Using the unnamed code at the HSE06 level, we calculated the band gap and net spin moment per atom of 6 crystals that contain bromine. The values are listed below. The geometries come from an earlier relaxation with rVV10. No calculation was needed for the mean atomic mass, which is obtained from the formula.

```
crystal	structure	mean atomic mass (u)	band gap (eV)	net moment per atom (μB)
MnBrN	P-6m2	50	1.922	1.3
CoBr2	CdI2 type	73	3.487	1.0
CrBr3	R-3	73	2.843	0.8
Mg2FeBr5Cl	P3m1	60	0.000	0.4
Cd2FeBr5Cl	P3m1	80	0.000	0.4
Mn2SbBr	P3m1	78	0.000	0.0
```

MnBrN has the largest net spin moment per atom in the table, at 1.3 μB, whereas the smallest net spin moment per atom belongs to Mn2SbBr, at 0.0 μB. As the band gap becomes larger, the net spin moment per atom mostly becomes larger too, with some exceptions. Compare CoBr2 with MnBrN: CoBr2 has the larger band gap (3.487 eV against 1.922 eV) but the smaller net spin moment per atom (1.0 μB against 1.3 μB).